Listed below are 8 crystals of three elements together with their minimum optical phonon frequency, volume per atom and maximum zone-centre phonon frequency without LO shift. Each value is the result of a PET-MAD-S 1.6+D3(BJ) calculation performed in UPET.

```
crystal,structure,min. optical phonon at Γ (cm⁻¹),volume per atom (Å³),"max. phonon at Γ, no LO shift (cm⁻¹)"
Rb2PtI6,Fm-3m,12.3,38.61,186
In4Se3S,Pmn2_1,18.6,28.65,283
Mo2Te3Se,P3m1,25.9,24.22,313
In8As5P3,R3m,22.8,26.97,327
Ga8As7P,P3m1,30.5,22.13,361
Al3As2P,P3m1,68.2,21.78,437
Al2SeS,P3m1,22.2,23.25,456
Hf3Si3N8,R-3m,122.8,10.59,922
```

Crystals with a larger volume per atom tend to have a lower minimum optical phonon frequency, although the relation is not strict. One departure from the trend concerns Mo2Te3Se and Al2SeS. With a volume per atom of 24.22 Å³, Mo2Te3Se lies above Al2SeS at 23.25 Å³, but its minimum optical phonon frequency, 25.9 cm⁻¹, is higher than that of Al2SeS, 22.2 cm⁻¹. The volume per atom ranges from 10.59 Å³ for Hf3Si3N8 to 38.61 Å³ for Rb2PtI6.